For 10 crystals of two elements, the Fermi velocities were calculated with PBE+SOC, using FLEUR. The results are given in the following table. Before these calculations, the structures were relaxed with PBEsol, which is not the method used here. The column for mean atomic mass is obtained from the formula of each crystal and not from the calculations.

| crystal | structure | mean Fermi velocity (×10⁵ m/s) | mean atomic mass (u) |
|---|---|---|---|
| TaGa3 | I4/mmm | 3.483 | 97.53 |
| NbC | rock salt | 8.135 | 52.46 |
| AgPt3 | Cu3Au type | 3.770 | 173.28 |
| Ag3Pt | Cu3Au type | 7.693 | 129.67 |
| LaH2 | fluorite | 5.058 | 46.98 |
| AlAg | P-3m1 | 8.603 | 67.43 |
| MgSi2 | CdI2 type | 8.796 | 26.82 |
| NbAl | P-3m1 | 3.986 | 59.94 |
| VAl3 | I4/mmm | 2.141 | 32.97 |
| ZnHg3 | Cu3Au type | 11.815 | 166.79 |

The highest Fermi velocity in the table is that of ZnHg3, at 11.815 ×10⁵ m/s, and the lowest is that of VAl3, at 2.141 ×10⁵ m/s. A plot of the mean atomic mass against the Fermi velocity for these crystals would show no clear trend.